The following table gives calculated distance to the site's neighbours, maximum gap near the Fermi level and change in volume per atom for 13 boron-doped crystals. The calculations used PBEsol as implemented in the unnamed plane-wave code.

```
crystal	crystal structure	defect	mean distance to neighbours (Å)	max. gap near the Fermi level (eV)	change in volume (%)
Ag2GeS3	Cmc2_1	B-doped, cell of 36 atoms	1.9475	0.5	-3.65
TiSiO4	C2	B-doped, cell of 36 atoms	1.4531	3.6	-5.14
ZnBeTe2	I-42d	B-doped, cell of 32 atoms	2.4043	1.1	-2.07
GaP	zinc blende	B-doped, cell of 54 atoms	2.0680	1.3	-1.83
GaAlSb2	I-42d	B-doped, cell of 40 atoms	2.3354	0.6	-2.36
Ge3N4	P31c	B-doped, cell of 28 atoms	1.6023	2.4	-4.19
ZnSnP2	I-42d	B-doped, cell of 40 atoms	2.0359	1.0	-3.99
Si2Ge	P3m1	B-doped, cell of 54 atoms	2.0776	0.4	-1.74
ZrSiO4	I4_1/a	B-doped, cell of 60 atoms	1.5138	4.1	-0.93
BeSnAsP	Cc	B-doped, cell of 32 atoms	2.0546	0.3	-1.42
SiC	P6_3mc	B-doped, cell of 48 atoms	1.9459	1.3	0.90
CO2	P3_121	B-doped, cell of 54 atoms	1.4563	6.1	1.19
MgZnCd2S4	P3m1	B-doped, cell of 32 atoms	1.9687	1.5	0.72
```

The maximum gap near the Fermi level is largest for B-doped CO2, with 6.1 eV, and smallest for B-doped BeSnAsP, with 0.3 eV. A larger distance to the site's neighbours tends to go with a smaller maximum gap near the Fermi level, although not in every case. Take B-doped ZnBeTe2 and B-doped BeSnAsP. The distance to the site's neighbours of B-doped ZnBeTe2 is larger, 2.4043 Å against 2.0546 Å, but its maximum gap near the Fermi level, 1.1 eV, is larger than that of B-doped BeSnAsP, 0.3 eV. B-doped TiSiO4 and B-doped CO2 have nearly the same distance to the site's neighbours (1.4531 Å and 1.4563 Å) but clearly different values of the maximum gap near the Fermi level, at 3.6 eV and 6.1 eV. The mean maximum gap near the Fermi level is 4.6 eV for the 3 crystals that contain oxygen and 1.0 eV for all other crystals in the table.